Mean nearest-neighbour distance and lattice parameter c in a set of crystals of space group Pmma

Here we look at 12 crystals of space group Pmma. Their mean nearest-neighbour distance and lattice parameter c were calculated with TM, using VASP 6.6.1, and are given in the table. Unlike the other columns, the mean atomic mass is taken from the formula and not from the calculations.

<table>
<tr><th>crystal</th><th>mean nearest-neighbour distance (Å)</th><th>c (Å)</th><th>mean atomic mass (u)</th></tr>
<tr><td>TaMoN2</td><td>2.184</td><td>5.08</td><td>76.2</td></tr>
<tr><td>TaNbN2</td><td>2.204</td><td>5.13</td><td>75.5</td></tr>
<tr><td>TiIn</td><td>2.896</td><td>5.14</td><td>81.3</td></tr>
<tr><td>NbPt</td><td>2.776</td><td>5.00</td><td>144.0</td></tr>
<tr><td>VPt</td><td>2.664</td><td>4.76</td><td>123.0</td></tr>
<tr><td>ZrTaN2</td><td>2.238</td><td>5.31</td><td>75.0</td></tr>
<tr><td>PtW</td><td>2.738</td><td>4.94</td><td>189.5</td></tr>
<tr><td>NbNi</td><td>2.613</td><td>4.74</td><td>75.8</td></tr>
<tr><td>TiAl</td><td>2.788</td><td>4.85</td><td>37.4</td></tr>
<tr><td>TaNbCo4</td><td>2.484</td><td>6.66</td><td>84.9</td></tr>
<tr><td>TaPt</td><td>2.782</td><td>4.98</td><td>188.0</td></tr>
<tr><td>TiNi</td><td>2.528</td><td>4.58</td><td>53.3</td></tr>
</table>

The lattice parameter c and the mean nearest-neighbour distance do not seem to be connected in any clear way here. The lattice parameter c is almost the same for TaMoN2 (5.08 Å) and NbPt (5.00 Å), while the mean nearest-neighbour distance differs clearly: 2.184 Å against 2.776 Å. In VPt 4.76 Å, NbPt 5.00 Å, TaPt 4.98 Å, only one element is replaced, each time by the one below it in the same group, yet the lattice parameter c shows no steady trend.